# Table of work function, surface energy and density of states near the Fermi level for films that contain carbon

For 8 films that contain carbon, the work function, surface energy and density of states near the Fermi level were computed with PBEsol, using VASP 6.6.1. The results are given in the table.

```
crystal           crystal structure    film  work function (eV)  surface energy (J/m²)  DOS within 0.2 eV of the Fermi level (states/eV per atom)
ScNbC2(10-10)                  R-3m   5.5 Å                3.90                    3.8                                                      0.723
ZrHfC2(11-20)                  R-3m   4.9 Å                3.61                    3.8                                                      0.478
V2C(10-10)                CdI2 type   5.0 Å                3.42                    3.6                                                      1.311
TaNbC2(10-10)                  R-3m   5.4 Å                4.20                    3.6                                                      0.387
Zr2Ti2C3N(11-20)               R-3m   7.9 Å                3.57                    3.1                                                      0.302
Si2C(110)                      Imma  11.3 Å                4.72                    1.4                                                      0.225
Si3GeSnC3(11-20)               P3m1   5.0 Å                4.77                    1.2                                                      0.308
MoCS(010)                    Cmc2_1  15.1 Å                4.87                    1.1                                                      0.481
```

Crystals with a higher surface energy mostly have a smaller work function, though this is a tendency and not a strict rule. ScNbC2(10-10) and V2C(10-10) go against this trend. ScNbC2(10-10) has the higher surface energy of the two (3.8 J/m² against 3.6 J/m²), yet its work function (3.90 eV) is larger than that of V2C(10-10) (3.42 eV).